# Table of mean nearest-neighbour distance, formation energy, maximum zone-centre phonon frequency without LO shift and minimum optical phonon frequency for crystals that contain bismuth

The table lists 11 crystals that contain bismuth together with their mean nearest-neighbour distance, formation energy, maximum zone-centre phonon frequency without LO shift and minimum optical phonon frequency, as calculated with PET-OMat-S in UPET 0.3.1.

```
crystal	mean nearest-neighbour distance (Å)	formation energy (eV/atom)	max. phonon at Γ, no LO shift (cm⁻¹)	min. optical phonon at Γ (cm⁻¹)
LaNiBi (half-Heusler)	2.9161	-0.6709	132.02	115
CdNiBi8 (C222)	2.8804	0.0919	136.34	22
K2BiSbTe4 (C2/m)	3.2429	-0.5763	138.52	43
CeCuBi (half-Heusler)	2.9345	-0.4024	144.06	113
GaInBi2 (P3m1)	2.8511	0.0536	158.00	22
Au3BiTe4 (C2/m)	2.8317	-0.1099	160.00	-59
CuBiSe2 (R3m)	2.5662	-0.1161	176.41	20
GaCu2BiSe4 (I-4)	2.5001	-0.3044	210.04	44
Na2NdBiSb (P4/nmm)	3.0309	-0.3395	287.15	-32
Al3InBi3As (Cm)	2.6734	-0.0010	323.17	24
Ba2TaBiS6 (R-3)	2.6261	-1.2380	391.48	-68
```

The formation energy ranges from -1.2380 eV/atom for Ba2TaBiS6 up to 0.0919 eV/atom for CdNiBi8. Across these crystals, the formation energy does not follow the mean nearest-neighbour distance in any obvious direction. The phonon frequencies below follow the usual convention, with imaginary frequencies listed as negative numbers. A structure with any of these is not stable in this form.